# Density of states near the Fermi level and maximum atomic spin moment across a set of films that contain cobalt

Using FLEUR with PW91, the density of states near the Fermi level and maximum atomic spin moment were calculated for 13 films that contain cobalt, and the results are gathered in the table. We used crystal structures relaxed earlier with PBEsol.

| crystal | crystal structure | film | DOS within 0.2 eV of the Fermi level (states/eV per atom) | max. spin moment of an atom (μB) |
|---|---|---|---|---|
| CoAu(111) | – | 8 Å, Au at the surface | 0.41 | 1.7 |
| CoPd(111) | – | 8 Å, Pd at the surface | 0.85 | 1.8 |
| Fe3Co5Cu2(010) | – | 10 Å, Cu at the surface | 0.97 | 2.6 |
| Mn2Fe3Co5(010) | – | 10 Å, Mn at the surface | 0.97 | 3.2 |
| Co2Pd(100) | Immm | 6.5 Å | 1.03 | 2.0 |
| AlCo2Ir(010) | Immm | 8.2 Å | 1.05 | 1.7 |
| CoWMo(001) | – | 13 Å, Co at the surface | 1.08 | 1.1 |
| Co2PtSi(001) | – | 9 Å, Si at the surface | 1.09 | 1.2 |
| FeCo(010) | Cmme | 7.9 Å | 1.10 | 2.7 |
| CoCu3(111) | Cu3Au type | 4.1 Å | 1.11 | 1.6 |
| Co2PtRh(001) | – | 9 Å, Rh at the surface | 1.19 | 1.9 |
| Fe3Co5Ru2(010) | – | 10 Å, Ru at the surface | 1.22 | 2.6 |
| CoPt(001) | – | 9 Å, Pt at the surface | 1.25 | 2.0 |

Within this table, the density of states near the Fermi level and the maximum atomic spin moment show no clear relation to each other. Among these crystals, Mn2Fe3Co5(010) has the largest maximum atomic spin moment at 3.2 μB, while CoWMo(001) has the smallest at 1.1 μB.